# Calculated effective electron mass and minimum direct gap of crystals of space group Cm

I ran r2SCAN calculations in VASP 6.6.1 for 18 crystals of space group Cm. The table gives the resulting effective electron mass and minimum direct gap for each of them.

```
crystal      electron mass (mₑ)  minimum direct gap (eV)
Hf2TiGeO8                  5.51                    3.488
LaSc5Al2O12                2.90                    4.486
ScInC3N6                   1.20                    2.331
BaSrTi2O6                  0.82                    2.693
Y2HfGeO7                   0.60                    2.892
HfGeSn2P4                  0.53                    0.903
Sc2GeSnO7                  0.52                    4.319
HfSnS4                     0.43                    0.965
YSc2InN4                   0.42                    1.791
Cd2Bi2S4IBr                0.35                    2.129
Cd5PbS6                    0.31                    1.987
ScAlGa4N6                  0.23                    2.836
Ge3Sn2Te4Se                0.18                    0.317
Zn4Te2SeS                  0.16                    1.380
Sn2Pb3Se4S                 0.14                    0.266
MgZnCd2Te4                 0.13                    1.621
Cd5HgSeS5                  0.12                    1.098
AlGaIn2Sb4                 0.03                    0.356
```

The minimum direct gap ranges from 0.266 eV for Sn2Pb3Se4S up to 4.486 eV for LaSc5Al2O12. On the whole, effective electron mass rises with minimum direct gap in this table, though not in every case.

Compare ScAlGa4N6 with HfGeSn2P4: with minimum direct gap values of 2.836 eV and 0.903 eV, the minimum direct gap of ScAlGa4N6 is larger. Its effective electron mass, however, is smaller, at 0.23 mₑ against 0.53 mₑ. Averaged over the 5 crystals that contain oxygen, the minimum direct gap is 3.576 eV, against 1.383 eV for the rest.